The table below lists the electron affinity, band gap and ionisation energy of 6 films that contain copper, calculated with PBE in CP2K 2026.2. Structural relaxation preceded the calculations and was done with PBEsol.

```
crystal          crystal structure    film  electron affinity (eV)  band gap (eV)  ionisation energy (eV)
NbCuO3(11-20)                 R-3c   7.7 Å                     4.7           0.94                    5.62
CuBS2(110)                   I-42d   5.3 Å                     4.5           1.14                    5.60
Cu2O(111)                    Pn-3m  12.2 Å                     4.3           0.47                    4.78
GaCuTeSe(010)                   Cc  12.3 Å                     4.0           0.88                    4.84
ScIn2Cu3O6(010)               C2/m   4.9 Å                     3.8           0.68                    4.52
YIn2Cu3O6(010)                C2/m  15.2 Å                     3.8           0.76                    4.53
```

In general, a larger band gap goes with a higher ionisation energy in this table, though not in every case. For CuBS2(110) and NbCuO3(11-20), the tendency is reversed. Although CuBS2(110) has the larger band gap (1.14 eV against 0.94 eV), its ionisation energy of 5.60 eV is lower than that of NbCuO3(11-20), 5.62 eV. Among these crystals, the largest band gap belongs to CuBS2(110), at 1.14 eV, and the smallest to Cu2O(111), at 0.47 eV.